Using PBEsol in GPAW, we obtained the formation energy, effective hole mass and minimum direct gap of 8 crystals of space group Pmmm that contain chlorine. The table shows them. The column for mean atomic mass is derived from the formula rather than calculated.

| crystal | formation energy (eV/atom) | mean atomic mass (u) | hole mass (mₑ) | minimum direct gap (eV) |
|---|---|---|---|---|
| CsPbI2Cl | −1.2847 | 126 | 0.44 | 2.246 |
| CsGeI2Cl | −1.1150 | 99 | 0.33 | 1.859 |
| CsSnI2Cl | −1.2219 | 108 | 0.32 | 1.595 |
| Ca6As2Br3Cl3 | −1.9689 | 53 | 0.36 | 1.550 |
| Cs2Pb2Br3Cl3 | −1.4797 | 103 | 0.15 | 1.424 |
| RbPbIBrCl | −1.3058 | 107 | 0.13 | 1.159 |
| KPbIBrCl | −1.2590 | 98 | 0.13 | 1.121 |
| Cs2SnPbBr3Cl3 | −1.4493 | 94 | 0.10 | 0.801 |

Crystals with a larger minimum direct gap tend to have a larger effective hole mass. Compare CsGeI2Cl with Ca6As2Br3Cl3. The minimum direct gap of CsGeI2Cl is larger, at 1.859 eV against 1.550 eV. But its effective hole mass is smaller, at 0.33 mₑ against 0.36 mₑ. Along CsGeI2Cl 0.33 mₑ, CsSnI2Cl 0.32 mₑ, CsPbI2Cl 0.44 mₑ, the effective hole mass changes direction. The series differs in one element, which moves down its group.